For 11 point defects in crystals that contain oxygen, the maximum shift of a host atom and defect formation energy were calculated with SevenNet-0, using SevenNet, and are given below.

```
crystal    crystal structure                                                                       defect  max. shift of a host atom (Å)  defect formation energy (eV)
Na2LiSbO4              P-6m2  Na-on-Li antisite, −1% biaxial strain in the (0001) plane, cell of 32 atoms                            0.1                           0.8
SiGeO4               P-42_1m                                                 Si vacancy, cell of 23 atoms                            0.2                          14.3
Cu4O3               I4_1/amd                                             O interstitial, cell of 29 atoms                            0.2                           1.0
LaAlO3                  Imma                                    O vacancy (site 1 of 2), cell of 39 atoms                            0.2                           7.1
MgZn5O6                   Cm                                    O vacancy (site 3 of 6), cell of 35 atoms                            0.3                           5.0
TaAlO4                  Pbcn                                                 Ta vacancy, cell of 47 atoms                            0.3                          17.4
LuYTa2O8                  C2                                             Y interstitial, cell of 25 atoms                            0.4                           3.8
Zn4SiGeO8                I-4                                             O interstitial, cell of 43 atoms                            0.7                           2.0
MgZnO2                Pmc2_1                                            Mg interstitial, cell of 33 atoms                            1.1                           1.8
ZrTi3O8                 C222                                   Ti vacancy (site 1 of 2), cell of 35 atoms                            1.1                          12.7
HfTiO4               P-42_1m                                             F interstitial, cell of 25 atoms                            2.4                          −0.1
```

The calculated maximum shift of a host atom was largest for the F interstitial in HfTiO4 (2.4 Å) and smallest for the Na-on-Li antisite in Na2LiSbO4 (0.1 Å). No clear relation between the maximum shift of a host atom and the defect formation energy was seen in this table. Energies of the defects, all neutral, were given for atoms exchanged with the pure elements.